For 17 crystals that contain cerium, the minimum optical phonon frequency, elastic constant C11, Young's modulus and elastic constant C44 were calculated with PET-OMat-S, using UPET, and are summarised in the table.

```
crystal     structure  min. optical phonon at Γ (cm⁻¹)  C11 (GPa)  Young's modulus (GPa)  C44 (GPa)
CeO2         fluorite                            261.7      334.8                 187.32       49.0
CeFeRuP2        I-4m2                            125.5      287.3                 205.06       94.2
CeFeCoP2        I-4m2                            120.9      260.5                 142.94       54.4
CeFeIrP2        I-4m2                            110.5      260.8                 145.07       64.5
LaCeCo2Si2       P4mm                            103.9      152.0                 125.42       49.3
CeFeCoGe2       I-4m2                            103.7      191.6                 167.93       76.7
CeDyFe2Si2       P4mm                             96.5      188.6                 118.10       26.2
LaCeFe2Ge2       P4mm                             82.8      139.6                  63.68        6.6
Ce2AlCo2As       P4mm                             73.3      103.4                  50.43        4.9
LaCeH6           R-3m                             68.6      139.1                  67.79       24.9
CeY              R-3m                             56.0       67.7                  54.80       20.9
Ce2AlFeO6      P4/mmm                             53.3      227.6                 212.77       86.6
LiCe2ZnIn2      P-6m2                             53.1       87.7                  72.48       33.7
CeMgBiSb       P4/nmm                             51.2       80.6                  68.04       27.3
Ce2GaSb4As       I4mm                             45.7       84.2                  57.11       19.5
CeIrAs       P6_3/mmc                            -28.5      198.8                  54.22       29.6
Ba2CeCrS6      P4/mmm                           -234.2       97.5                  57.94       14.5
```

Crystals with a higher elastic constant C11 tend to have a higher minimum optical phonon frequency as well, though not without exceptions. An exception is seen for CeIrAs and Ce2AlCo2As: CeIrAs has the higher elastic constant C11 of the two (198.8 GPa against 103.4 GPa), yet its minimum optical phonon frequency is lower (-28.5 cm⁻¹ against 73.3 cm⁻¹). For Ce2AlFeO6, a higher elastic constant C11 is obtained than for LaCeCo2Si2 (227.6 GPa against 152.0 GPa). Even so, the minimum optical phonon frequency of Ce2AlFeO6 (53.3 cm⁻¹) is lower than that of LaCeCo2Si2 (103.9 cm⁻¹), so this pair runs counter to the tendency as well. At the ends of the range of the minimum optical phonon frequency stand CeO2 (261.7 cm⁻¹) and Ba2CeCrS6 (-234.2 cm⁻¹).

A negative value in the phonon frequency table is to be read as an imaginary frequency. It shows that the structure cannot be regarded as stable in this form.